**Band gap, ionisation energy and electron affinity of films that contain silicon**

Below are band gap, ionisation energy and electron affinity of 11 films that contain silicon. We calculated them with GPAW at the HSE06@PBE level. All calculations start from structures relaxed with PBEsol.

```
crystal        crystal structure                              film  band gap (eV)  ionisation energy (eV)  electron affinity (eV)
Si4F(111)                      –  13 Å, H-capped, F at the surface            1.5                   6.912                   5.446
SiGeN2O(010)                  Cc                             8.5 Å            3.8                   7.475                   3.707
ZrSiC2(11-20)             P6_3mc                             5.0 Å            0.8                   4.125                   3.303
Si3GeSn2(010)               Imm2                   8.3 Å, H-capped            1.3                   4.725                   3.408
Si3Sn(11-20)                 R3m                   4.0 Å, H-capped            2.7                   5.431                   2.710
MgSiP2(010)               Pna2_1                            12.1 Å            2.4                   6.119                   3.689
SiO2(100)               P4_32_12                            12.6 Å            4.4                   8.185                   3.793
Si2CN4(100)                 Aea2                             8.3 Å            5.0                   7.392                   2.353
HfSiC2(11-20)                R3m                            11.5 Å            1.2                   4.003                   2.806
GeSiC2(11-20)                R3m                   7.9 Å, H-capped            3.1                   5.393                   2.285
Si3Ge(11-20)                P3m1                   5.8 Å, H-capped            2.8                   5.551                   2.711
```

- The largest band gap in the table belongs to Si2CN4(100), at 5.0 eV. The smallest belongs to ZrSiC2(11-20), at 0.8 eV.
- Where the band gap is larger, the ionisation energy is usually higher too.
- An example against the trend: GeSiC2(11-20) has a band gap of 3.1 eV, Si4F(111) one of 1.5 eV. The ionisation energy of GeSiC2(11-20) is 5.393 eV, which is lower than 6.912 eV for Si4F(111).